Below are calculated minimum direct gap, surface energy and electron affinity for 12 films that contain zinc. Method: HSE06, program: VASP.

| crystal | crystal structure | film | minimum direct gap (eV) | surface energy (J/m²) | electron affinity (eV) |
|---|---|---|---|---|---|
| ZnGeO3(100) | Pnma | 10.1 Å | 3.42 | 1.00 | 4.29 |
| MgZnSe2(110) | I-42d | 6.2 Å | 3.33 | 0.45 | 3.17 |
| Zn2GaNO2(100) | Cmc2_1 | 9.6 Å | 2.90 | 0.83 | 3.39 |
| Zn4CdTe4Se(100) | Imm2 | 8.6 Å | 2.55 | 0.27 | 3.34 |
| ZnHgS2(11-20) | R3m | 5.9 Å | 2.51 | 0.30 | 3.92 |
| SrZn2P2(11-20) | P-3m1 | 4.0 Å | 2.19 | 0.67 | 2.32 |
| Zn3Hg2Se5(100) | Imm2 | 6.2 Å | 2.19 | 0.29 | 3.92 |
| MgZn2P2(11-20) | P-3m1 | 3.9 Å | 2.17 | 0.70 | 3.28 |
| Sr2ZnCu2S2O2(100) | I4/mmm | 7.9 Å | 1.88 | 0.79 | 2.86 |
| Sr2ZnBiP(010) | P2_1/m | 4.5 Å | 1.68 | 0.66 | 2.71 |
| Sr2ZnAsP(110) | Cmc2_1 | 4.1 Å | 1.67 | 0.66 | 1.88 |
| SrZnAsF(100) | P4/nmm | 4.1 Å | 1.66 | 0.62 | 2.89 |

Of all the crystals here, SrZnAsF(100) has the smallest minimum direct gap, 1.66 eV, and ZnGeO3(100) the largest, 3.42 eV. Minimum direct gap and electron affinity tend to move together here. The crystals with a larger minimum direct gap mostly show a larger electron affinity.

This does not hold for MgZnSe2(110) and Zn3Hg2Se5(100), though: the minimum direct gap of MgZnSe2(110) is larger (3.33 eV compared with 2.19 eV), yet its electron affinity is smaller than that of Zn3Hg2Se5(100) (3.17 eV compared with 3.92 eV). A further exception: SrZn2P2(11-20) has a larger minimum direct gap than SrZnAsF(100) (2.19 eV and 1.66 eV), and still its electron affinity of 2.32 eV is smaller than the 2.89 eV of SrZnAsF(100). Mean minimum direct gap: 1.82 eV for the 5 crystals that contain strontium, 2.72 eV for all others.